Computed shear modulus and density for crystals that contain phosphorus

For 10 crystals that contain phosphorus, the shear modulus and density were calculated with MACE-MPA-0 using MACE 0.3.16, and the results are given in the following table.

```json
[
  {"crystal": "TaNb3P4", "structure": "C2/m", "shear modulus (GPa)": 59, "density (g/cm³)": 7.4},
  {"crystal": "OsAsP", "structure": "Pmn2_1", "shear modulus (GPa)": 132, "density (g/cm³)": 10.3},
  {"crystal": "MgSiAsP", "structure": "I2_12_12_1", "shear modulus (GPa)": 27, "density (g/cm³)": 2.9},
  {"crystal": "Ga3SbAsP", "structure": "Cm", "shear modulus (GPa)": 33, "density (g/cm³)": 4.9},
  {"crystal": "Ta5NbAs2P4", "structure": "Cm", "shear modulus (GPa)": 125, "density (g/cm³)": 10.9},
  {"crystal": "Al2InBSb2AsP", "structure": "Pmm2", "shear modulus (GPa)": 25, "density (g/cm³)": 4.5},
  {"crystal": "Ga6AsP5", "structure": "C2", "shear modulus (GPa)": 42, "density (g/cm³)": 4.2},
  {"crystal": "Mn3Co3As2P", "structure": "P-6", "shear modulus (GPa)": 64, "density (g/cm³)": 7.7},
  {"crystal": "AlGa2Sb3As4P2", "structure": "Cm", "shear modulus (GPa)": 21, "density (g/cm³)": 5.0},
  {"crystal": "AlGa7As7P", "structure": "Cm", "shear modulus (GPa)": 34, "density (g/cm³)": 4.8}
]
```

The table showed a tendency for the shear modulus to be higher in crystals where the density was higher. Compared with Ga6AsP5, AlGa2Sb3As4P2 had a higher density, 5.0 g/cm³ against 4.2 g/cm³, and yet a lower shear modulus, 21 GPa against 42 GPa, contrary to the tendency. Averaged over the 4 crystals that contain gallium, the density was 4.7 g/cm³, and over the remaining ones 7.3 g/cm³.